**Computed volume per atom and density for a set of crystals that contain copper**

What follows is a table of volume per atom and density for 8 crystals that contain copper, computed with VASP at the PBE level. The column with the mean atomic mass is taken from the formula of each crystal rather than from the calculations.

| crystal | structure | mean atomic mass (u) | volume per atom (Å³) | density (g/cm³) |
|---|---|---|---|---|
| InCuO | P-6m2 | 65 | 15.4 | 7.000 |
| MnCuAs | P4/nmm | 64 | 14.6 | 7.323 |
| RbCu2 | fluorite | 71 | 36.8 | 3.199 |
| Ni3Cu | P-6m2 | 60 | 11.1 | 8.923 |
| CuI | Pm-3n | 95 | 35.4 | 4.472 |
| Cu3O2 | Pm-3m | 45 | 11.6 | 6.385 |
| NbCu2 | cubic Laves | 73 | 13.9 | 8.744 |
| Cu5AgOs2 | P1 | 101 | 13.4 | 12.442 |

- Among the crystals listed, the highest density belongs to Cu5AgOs2 (12.442 g/cm³) and the lowest density to RbCu2 (3.199 g/cm³).
- Looking at the volume per atom and the density side by side, one tends to fall as the other rises: a larger volume per atom mostly comes with a lower density.
- Set against Cu3O2, MnCuAs breaks the pattern: with 14.6 Å³ its volume per atom is larger than the 11.6 Å³ of Cu3O2, but with 7.323 g/cm³ its density is higher than the 6.385 g/cm³ of Cu3O2.
- Even with more volume per atom, MnCuAs ends up denser than Cu3O2, because its mean atomic mass of 64 u exceeds the 45 u of Cu3O2 by enough to compensate. Since density is simply mean atomic mass over volume per atom, nothing else is needed to explain this.

With PBE, calculated volumes are usually a little larger than the measured values, so the densities come out slightly low.